For 12 crystals that contain titanium, the volume per atom and formation energy were calculated with PBEsol, using SIESTA 5.4.2. The results are given in the following table.

```
crystal              volume per atom (Å³)  formation energy (eV/atom)
TiMo2B6 (R-3m)                      8.603                      −0.662
Ti2SO3 (Amm2)                      12.121                      −2.665
TiNbO4 (Pmma)                      18.005                      −2.810
HfTiW2Si4 (Pmm2)                   15.295                      −0.318
TiRuS4 (Cmmm)                      18.175                      −0.824
TiCu (P4/nmm)                      13.800                      −0.136
MgTiN2 (I-42d)                     12.546                      −1.524
TiTaNbAl9 (Fmm2)                   15.658                      −0.393
TiNbAl4Ru2 (P-4m2)                 14.706                      −0.447
Ti2Ni2PtGe (Pmn2_1)                14.124                      −0.584
Ti3CoS6 (R-3)                      15.726                      −1.380
Ti3CoPd2Ge3 (Amm2)                 14.739                      −0.692
```

The formation energy does not follow the volume per atom in any evident way here.